We ran PET-OMat-S calculations in UPET on 8 crystals of space group P2_1/m and collected their density and mean nearest-neighbour distance in the table below. The mean atomic mass is not a calculated result. It follows directly from the formula.

```
crystal    mean atomic mass (u)  density (g/cm³)  mean nearest-neighbour distance (Å)
LuScBiP                   115.0            7.993                               2.7717
Sn3P2N2                    63.7            4.747                               2.2059
ZrTiSi2                    48.8            4.933                               2.5491
TaVO5                      44.6            5.551                               1.8192
Ni4SiGe3                   60.1            7.522                               2.3386
BaNiPdAs2                  90.5            6.896                               2.6190
HfSnS4                     70.9            5.471                               2.5557
Si3Ge                      39.2            3.080                               2.3811
```

Where the mean nearest-neighbour distance is larger, the mean atomic mass is usually higher too. For ZrTiSi2 and Sn3P2N2 the rule breaks down. The mean nearest-neighbour distance is 2.5491 Å for ZrTiSi2 and 2.2059 Å for Sn3P2N2, while the mean atomic mass is 48.8 u for ZrTiSi2 and 63.7 u for Sn3P2N2, so the mean atomic mass of ZrTiSi2 is lower. The mean nearest-neighbour distance ranges from 1.8192 Å for TaVO5 up to 2.7717 Å for LuScBiP.